## Table of ionisation energy and electron affinity for films that contain arsenic

For each of 10 films that contain arsenic, the table records the ionisation energy and electron affinity as calculated with HSE06 in VASP. The crystal structures had previously been relaxed with PBE.

| crystal | crystal structure | film | ionisation energy (eV) | electron affinity (eV) |
|---|---|---|---|---|
| K4BeAsP(11-20) | R3m | 5.7 Å | 2.2 | 1.279 |
| BaCd2As2(10-11) | P-3m1 | 10.6 Å | 4.1 | 2.815 |
| CaGa2As2(11-20) | R-3m | 8.1 Å | 3.9 | 3.194 |
| Ga2InSbAs2(11-20) | P3m1 | 8.6 Å | 5.2 | 3.729 |
| GaInSbAs(11-20) | R3m | 8.8 Å | 5.1 | 3.731 |
| Al3Ga2As5(11-20) | R3m | 8.1 Å | 5.6 | 3.874 |
| Mg2As2O7(110) | C2/m | 15.5 Å | 8.9 | 3.990 |
| InAs(110) | zinc blende | 6.5 Å | 5.3 | 4.184 |
| BAs(110) | zinc blende | 20.4 Å | 5.5 | 4.460 |
| BeSnAs2(11-20) | R3m | 6.0 Å | 5.4 | 5.288 |

In this table the largest electron affinity belongs to BeSnAs2(11-20) (5.288 eV) and the smallest to K4BeAsP(11-20) (1.279 eV). On the whole, the ionisation energy is higher where the electron affinity is larger. One exception is BeSnAs2(11-20): its electron affinity of 5.288 eV is larger than the 3.990 eV of Mg2As2O7(110), but its ionisation energy, 5.4 eV, is lower than that of Mg2As2O7(110), 8.9 eV.